What follows are the calculated densities of states near the Fermi level of 16 crystals that contain germanium. The method was PBEsol, and the program was SIESTA 5.4.2. Before these calculations, the structures had already been relaxed with r2SCAN. The mean atomic mass is not a computed result. It follows directly from each formula.

```
crystal      structure  mean atomic mass (u)  DOS within 0.2 eV of the Fermi level (states/eV per atom)
GeSn          wurtzite                 95.67                                                      0.031
In2GeTe2S2        Imm2                 88.80                                                      0.319
Pt2Ge            P-62m                154.26                                                      0.221
Fe3Ge         P6_3/mmc                 60.04                                                      0.657
Ni3PtGe4            Pm                 82.71                                                      0.339
HfTaGeO6          Imm2                 58.67                                                      0.092
ZrSi3Ge2C2          Pm                 43.10                                                      0.126
Ni2Ge         P6_3/mmc                 63.34                                                      0.625
Ti3Co3Si2Ge      P-62m                 49.91                                                      0.753
NbWSi2Ge2         C2/m                 79.70                                                      0.258
W2MoSi5Ge           Cm                 75.19                                                      0.092
TaWSi2Ge2         Amm2                 94.37                                                      0.248
Ru3Ge         P6_3/mmc                 93.96                                                      1.513
HfPdGe          P4/nmm                119.18                                                      0.713
Ge3Sn              R3m                 84.15                                                      0.054
HfSi3Ge2C2          Pm                 54.00                                                      0.110
```

There is no clear link between the mean atomic mass and the density of states near the Fermi level in these crystals. A similar mean atomic mass does not guarantee a similar density of states near the Fermi level. TaWSi2Ge2 and Ru3Ge show this, with mean atomic mass values of 94.37 u and 93.96 u but density of states near the Fermi level values of 0.248 states/eV per atom and 1.513 states/eV per atom. The density of states near the Fermi level is highest for Ru3Ge (1.513 states/eV per atom) and lowest for GeSn (0.031 states/eV per atom).